## Crystals of three elements: volume per atom and c-axis lattice thermal conductivity at 300 K

Calculations with PET-OMAD-S+D3(BJ) in UPET 0.3.1 give the volume per atom and c-axis lattice thermal conductivity at 300 K shown here. The set holds 19 crystals of three elements.

| crystal | volume per atom (Å³) | c-axis lattice thermal conductivity at 300 K (W/(m K)) |
|---|---|---|
| BPO4 (I-4) | 10.407 | 43.5 |
| MgHfN2 (R-3m) | 10.804 | 13.9 |
| Al2InN3 (P3m1) | 11.859 | 43.5 |
| LuInN2 (I4_1/amd) | 12.404 | 7.1 |
| B2SbAs (P-4m2) | 15.234 | 143.5 |
| Al2BAs3 (I-4m2) | 19.097 | 26.2 |
| Al2GaP3 (P3m1) | 19.830 | 33.8 |
| MgGeP2 (I-42d) | 21.320 | 12.7 |
| BaClF (P4/nmm) | 21.946 | 2.5 |
| Al2GaAs3 (I-4m2) | 22.180 | 27.6 |
| ZnAl2Se4 (I-4) | 22.516 | 7.0 |
| Na2BrCl (P4/mmm) | 22.799 | 3.1 |
| MgCdS2 (P3m1) | 22.953 | 7.5 |
| MgZnSe2 (P6_3mc) | 23.423 | 6.7 |
| Al2InAs3 (I-4m2) | 23.822 | 10.6 |
| HgAl2Se4 (I-4) | 24.072 | 1.9 |
| AlInAs2 (P-4m2) | 24.646 | 13.6 |
| ZnCd2Se3 (I-4m2) | 25.279 | 4.0 |
| MgCdTe2 (P-4m2) | 32.508 | 3.7 |

In most cases, the volume per atom is smaller when the c-axis lattice thermal conductivity at 300 K is higher. This is a tendency, not a law. Take AlInAs2 and BaClF. AlInAs2 has the higher c-axis lattice thermal conductivity at 300 K, 13.6 W/(m K) against 2.5 W/(m K). But its volume per atom is larger, 24.646 Å³ against 21.946 Å³. At the top of the range is B2SbAs, with the highest c-axis lattice thermal conductivity at 300 K: 143.5 W/(m K). At the bottom is HgAl2Se4, with 1.9 W/(m K).